**How films with (100) faces differ in work function and density of states near the Fermi level**

Here are 16 films with (100) faces, with their work function and density of states near the Fermi level as calculated with LDA using GPAW. Structural relaxation was done beforehand, with PBEsol.

| crystal | crystal structure | film | work function (eV) | DOS within 0.2 eV of the Fermi level (states/eV per atom) |
|---|---|---|---|---|
| LiZr(100) | P4/nmm | 7.5 Å | 3.21 | 0.97 |
| Sr2Ca3Si5(100) | – | 11 Å, Sr at the surface | 3.35 | 0.53 |
| Zr2SiGe(100) | Pmn2_1 | 11.5 Å | 3.78 | 0.45 |
| ZrTiSi2(100) | – | 7 Å, Zr at the surface | 3.79 | 0.54 |
| HfTiSi2(100) | Pmn2_1 | 7.4 Å | 4.03 | 0.61 |
| TiSi(100) | Cmmm | 7.2 Å | 4.14 | 0.70 |
| TaNb3N4(100) | Imm2 | 5.9 Å | 4.36 | 0.63 |
| TiNbSiGe(100) | – | 7 Å, Nb at the surface | 4.40 | 0.74 |
| Ti2Si3Ge(100) | C2 | 6.3 Å | 4.45 | 0.66 |
| Al2Cu(100) | I4/mcm | 12.0 Å | 4.54 | 0.38 |
| Ta2W5Si5Ge3(100) | – | 8 Å, Ta at the surface | 4.63 | 0.69 |
| MoP2(100) | Cmc2_1 | 9.4 Å | 4.69 | 0.58 |
| CoPd(100) | – | 8 Å, Pd at the surface | 4.89 | 1.14 |
| W5Si5Ge3C2(100) | – | 8 Å, C at the surface | 4.97 | 0.47 |
| InAu3(100) | – | 7 Å, Au at the surface | 5.03 | 0.39 |
| TiIrO4(100) | Cmmm | 12.8 Å | 6.27 | 0.46 |

Whatever connection there may be between work function and density of states near the Fermi level, it does not show up in these numbers. Take Al2Cu(100) and Ta2W5Si5Ge3(100). Their work functions almost coincide at 4.54 eV and 4.63 eV, but their densities of states near the Fermi level, 0.38 states/eV per atom and 0.69 states/eV per atom, are clearly apart.